Listed here are 9 crystals of space group I-42m that contain selenium with their density, band gap, lattice parameter c and mean nearest-neighbour distance. All values were calculated with LDA in SIESTA.

| crystal | density (g/cm³) | band gap (eV) | c (Å) | mean nearest-neighbour distance (Å) |
|---|---|---|---|---|
| Cd4TeSeS2 | 5.537 | 0.686 | 11.978 | 2.5643 |
| CdAu2GeSe4 | 7.265 | 0.000 | 11.742 | 2.4948 |
| Cu3SbSe4 | 5.860 | 0.000 | 11.208 | 2.4081 |
| Li2AgPSe4 | 4.410 | 1.195 | 10.493 | 2.3426 |
| Zn2AlAgSe4 | 5.238 | 1.125 | 11.158 | 2.4305 |
| AgAu2PSe4 | 7.282 | 0.000 | 11.118 | 2.4040 |
| Cs2RbTaSe8 | 5.226 | 0.508 | 9.697 | 2.6731 |
| Cu3AsSe4 | 5.694 | 0.000 | 11.000 | 2.3793 |
| ZnCd3Se4 | 6.590 | 0.609 | 9.095 | 2.6087 |

A mean band gap of 0.773 eV holds for the 3 crystals that contain silver, against 0.300 eV for all others. Crystals with a larger band gap mostly have a lower density. One case against the tendency: Cd4TeSeS2, with a larger band gap than Cs2RbTaSe8 (0.686 eV against 0.508 eV), has a density of 5.537 g/cm³, which is higher than the 5.226 g/cm³ of Cs2RbTaSe8. ZnCd3Se4 and Cu3AsSe4 also depart from the tendency. The band gap of ZnCd3Se4 is larger (0.609 eV versus 0.000 eV), but its density of 6.590 g/cm³ is higher than the 5.694 g/cm³ of Cu3AsSe4.